### A table of density and volume per atom for crystals of space group Pm

Using MACE 0.3.16 with MACE-MPA-0, the density and volume per atom of 12 crystals of space group Pm were calculated, and they are listed in the following table. The column for mean atomic mass follows from the formula of each crystal and does not depend on the calculations.

| crystal | mean atomic mass (u) | density (g/cm³) | volume per atom (Å³) |
|---|---|---|---|
| AlGaIn2As2P2 | 67.3 | 4.462 | 25.03 |
| Mg3Zn4CdO8 | 35.9 | 4.643 | 12.85 |
| Si3GeSn2N8 | 36.2 | 4.701 | 12.78 |
| SiGe5N8 | 35.9 | 4.853 | 12.30 |
| AlIn3Sb3As | 101.5 | 5.164 | 32.62 |
| SiGe3Sn4 | 90.1 | 5.249 | 28.50 |
| BaZnSeO | 74.4 | 5.295 | 23.34 |
| La8Se3N4O3 | 80.7 | 5.898 | 22.71 |
| TiNb2WO8 | 45.5 | 6.293 | 12.00 |
| LaScInBiO6 | 60.4 | 6.602 | 15.18 |
| NiPdSiGe | 66.5 | 7.787 | 14.17 |
| NbPt2Mo | 144.8 | 15.104 | 15.91 |

The volume per atom of AlIn3Sb3As, 32.62 Å³, is the largest value in the table, and that of TiNb2WO8, 12.00 Å³, is the smallest. The volume per atom and the mean atomic mass tend to rise together: a larger volume per atom usually goes with a higher mean atomic mass. An exception is AlGaIn2As2P2, whose volume per atom of 25.03 Å³ is larger than that of NbPt2Mo (15.91 Å³), while its mean atomic mass, 67.3 u, is lower than that of NbPt2Mo, 144.8 u. On average, the volume per atom is 24.28 Å³ for the 3 crystals that contain indium and 17.17 Å³ for the rest.